Below are the maximum shift of a host atom, outward shift of the neighbours and defect formation energy of 8 point defects in crystals that contain aluminium. All values were calculated with SevenNet-0 using SevenNet.

```
crystal    crystal structure                                                                      defect  max. shift of a host atom (Å)  mean outward shift of neighbours (Å)  defect formation energy (eV)
Mg3Al2O6                 R3m                                  Al vacancy (6-fold site), cell of 43 atoms                            0.3                                 0.292                          9.79
Al5GaN6                 P31m                                   N vacancy (site 1 of 3), cell of 35 atoms                            0.0                                -0.009                          6.02
Zr6Al2Fe               P-62m                                         Fe-on-Al antisite, cell of 27 atoms                            0.4                                -0.060                          0.77
Al4CuAu                 I422                                         Cu-on-Au antisite, cell of 24 atoms                            0.1                                -0.095                          0.33
AlIn2As3                P3m1                                  Al vacancy (site 1 of 2), cell of 47 atoms                            0.3                                -0.189                          2.43
AlGaInSb3               P3m1                                         In-on-Al antisite, cell of 24 atoms                            0.1                                 0.119                          0.15
AlTlSeS                  R3m                                                Se vacancy, cell of 27 atoms                            0.4                                 0.287                          0.74
Al4AsP3                 Amm2  Al-on-As antisite, −1% biaxial strain in the (001) plane, cell of 32 atoms                            0.1                                 0.099                          2.48
```

With 9.79 eV, the Al vacancy in Mg3Al2O6 has the highest defect formation energy listed, while the In-on-Al antisite in AlGaInSb3 has the lowest at 0.15 eV. There is no clear link between outward shift of the neighbours and defect formation energy among these crystals.

The defects are neutral, and their energies are for atoms exchanged with the pure elements.